Take 8 vanadium vacancies in crystals that contain oxygen. Their density of states near the Fermi level, maximum atomic spin moment and defect formation energy were worked out with PBEsol in VASP, and that is what the table shows.

```json
[
  {"crystal": "VCrO3", "crystal structure": "R3c", "defect": "V vacancy, cell of 39 atoms", "DOS within 0.4 eV of the Fermi level (states/eV per atom)": 0.445, "max. spin moment of an atom (μB)": 2.504, "defect formation energy (eV)": 3.3},
  {"crystal": "V6O7F5", "crystal structure": "Amm2", "defect": "V vacancy (next to 1 F and 5 O), cell of 35 atoms", "DOS within 0.4 eV of the Fermi level (states/eV per atom)": 0.461, "max. spin moment of an atom (μB)": 1.956, "defect formation energy (eV)": 2.9},
  {"crystal": "VClO", "crystal structure": "–", "defect": "V vacancy, sheet, cell of 23 atoms", "DOS within 0.4 eV of the Fermi level (states/eV per atom)": 0.682, "max. spin moment of an atom (μB)": 1.596, "defect formation energy (eV)": 1.7},
  {"crystal": "V2O3", "crystal structure": "R-3c", "defect": "V vacancy, cell of 39 atoms", "DOS within 0.4 eV of the Fermi level (states/eV per atom)": 0.565, "max. spin moment of an atom (μB)": 1.358, "defect formation energy (eV)": -3.7},
  {"crystal": "TaNbV2O8", "crystal structure": "Cmm2", "defect": "V vacancy (site 2 of 2), cell of 23 atoms", "DOS within 0.4 eV of the Fermi level (states/eV per atom)": 0.273, "max. spin moment of an atom (μB)": 1.206, "defect formation energy (eV)": 3.5},
  {"crystal": "NbV3O8", "crystal structure": "Cmmm", "defect": "V vacancy (site 1 of 2), cell of 23 atoms", "DOS within 0.4 eV of the Fermi level (states/eV per atom)": 0.355, "max. spin moment of an atom (μB)": 1.112, "defect formation energy (eV)": 4.8},
  {"crystal": "NbVO4", "crystal structure": "Imm2", "defect": "V vacancy, cell of 23 atoms", "DOS within 0.4 eV of the Fermi level (states/eV per atom)": 0.309, "max. spin moment of an atom (μB)": 1.031, "defect formation energy (eV)": 2.8},
  {"crystal": "HfTiV2O8", "crystal structure": "Cmm2", "defect": "V vacancy (site 2 of 2), cell of 23 atoms", "DOS within 0.4 eV of the Fermi level (states/eV per atom)": 0.146, "max. spin moment of an atom (μB)": 0.295, "defect formation energy (eV)": 6.6}
]
```

Looking across the table, a higher density of states near the Fermi level tends to come with a lower defect formation energy. Compare the V vacancy in VCrO3 with the V vacancy in NbVO4. The density of states near the Fermi level is higher for the V vacancy in VCrO3 (0.445 states/eV per atom against 0.309 states/eV per atom), but the defect formation energy of the V vacancy in VCrO3 is higher (3.3 eV against 2.8 eV). Here the defects carry no charge, and their energies assume atoms are exchanged with the pure elements.